### Computed maximum gap near the Fermi level and maximum atomic spin moment across point defects in crystals that contain tantalum

For 11 point defects in crystals that contain tantalum, the maximum gap near the Fermi level and maximum atomic spin moment were calculated with HSE06 using VASP. The results are given below. All structures were relaxed with r2SCAN before these calculations.

| crystal | crystal structure | defect | max. gap near the Fermi level (eV) | max. spin moment of an atom (μB) |
|---|---|---|---|---|
| Ba2LaTaO6 | R-3 | Ti-doped, cell of 40 atoms | 4.240 | 0.152 |
| CaTaAlO5 | C2/c | Cd-doped, cell of 32 atoms | 3.881 | 0.308 |
| TaInO4 | P2/c | Ge-doped, cell of 24 atoms | 3.717 | 0.369 |
| YScTa2O8 | P2 | 12.5% F | 3.622 | 0.332 |
| YTaO4 | P2/c | Y-on-Ta antisite, cell of 24 atoms | 3.553 | 0.580 |
| Ta2O5 | Pmmn | 12.5% Zr | 2.914 | 0.366 |
| Lu2TaNbO8 | P2 | Lu vacancy (site 2 of 2), cell of 23 atoms | 2.356 | 0.471 |
| ScZrTaO6 | P4_2nm | Ta vacancy, cell of 35 atoms | 2.166 | 1.052 |
| TaVO5 | Pnma | O vacancy (site 1 of 4), cell of 27 atoms | 1.799 | 1.649 |
| KTaO3 | cubic perovskite | 16.7% N | 0.808 | 0.613 |
| TaNbO5 | P2_1/m | 10% N | 0.456 | 0.574 |

The maximum gap near the Fermi level ranges from 0.456 eV for TaNbO5 with 10% N to 4.240 eV for Ti-doped Ba2LaTaO6. In most cases, a larger maximum gap near the Fermi level goes with a smaller maximum atomic spin moment. The tendency does not hold for the Ta vacancy in ScZrTaO6 and TaNbO5 with 10% N. Although the Ta vacancy in ScZrTaO6 has the larger maximum gap near the Fermi level, 2.166 eV compared with 0.456 eV, its maximum atomic spin moment of 1.052 μB is larger than the 0.574 μB of TaNbO5 with 10% N.